**The shear modulus, isotopically pure lattice thermal conductivity at 300 K and elastic constant C11 of crystals of space group R-3m**

We look at 7 crystals of space group R-3m in this table. The columns hold the shear modulus, isotopically pure lattice thermal conductivity at 300 K and elastic constant C11. Every value was calculated with UPET using PET-MAD-S 1.6.

```
crystal,shear modulus (GPa),"lattice thermal conductivity at 300 K, single isotopes (W/(m K))",C11 (GPa)
K4ZnAs2,9.2,1.13,32.67
MgCdSe2,36.1,2.04,114.74
ZnGeN2,102.4,5.87,444.27
Ge3Sn3N8,119.2,30.85,388.57
HfGe5N8,151.3,12.49,463.33
MgGeN2,155.2,21.71,470.91
SiGe5N8,181.5,49.05,529.83
```

Start with the extremes. SiGe5N8 has the highest elastic constant C11 in the table, at 529.83 GPa. K4ZnAs2 has the lowest, at 32.67 GPa. A rough rule holds in this set. A higher elastic constant C11 tends to come with a higher shear modulus. Treat it as a tendency only. The trend does not hold for every pair. Compare ZnGeN2 with Ge3Sn3N8. The elastic constant C11 of ZnGeN2 is 444.27 GPa, that of Ge3Sn3N8 is 388.57 GPa. But the shear modulus of ZnGeN2 is lower, at 102.4 GPa against 119.2 GPa.